# Crystals that contain tin: effective hole mass and minimum direct gap

The table holds calculated effective hole mass and minimum direct gap for 9 crystals that contain tin. The method was LDA, and the program was VASP 6.6.1. Before these calculations, the structures had been relaxed with r2SCAN. The mean atomic mass needs no calculation of the crystal. The formula is enough.

```
crystal,mean atomic mass (u),hole mass (mₑ),minimum direct gap (eV)
Zn2SiSnO6 (R3),37,2.3,2.2
Tl2SnPbF6 (P4/mmm),85,0.3,0.8
Si7SnC8 (Cm),26,0.7,1.6
Si3Sn3N8 (R3),39,1.7,1.5
HfSi2SnO8 (Imm2),40,1.6,2.9
Cd2SiSnP4 (I-4),62,0.2,1.0
Cs2SnPbF6 (P4/mmm),71,0.3,1.8
SiGeSn4O8 (P3m1),50,0.9,1.5
ZnGa2SnN4 (I-42m),47,0.2,0.7
```

Of all the crystals, HfSi2SnO8 has the largest minimum direct gap. It is 2.9 eV. At the other end stands ZnGa2SnN4, with 0.7 eV. Sort the crystals by effective hole mass. The minimum direct gap then mostly grows as well. So a larger effective hole mass tends to mean a larger minimum direct gap. The trend fails for Si3Sn3N8 and Cs2SnPbF6. Their effective hole mass values are 1.7 mₑ and 0.3 mₑ. Their minimum direct gap values are 1.5 eV and 1.8 eV. The minimum direct gap of Si3Sn3N8 is smaller, although its effective hole mass is larger. On average, the minimum direct gap is 2.2 eV for the crystals that contain oxygen, of which there are 3. It is 1.2 eV for the rest.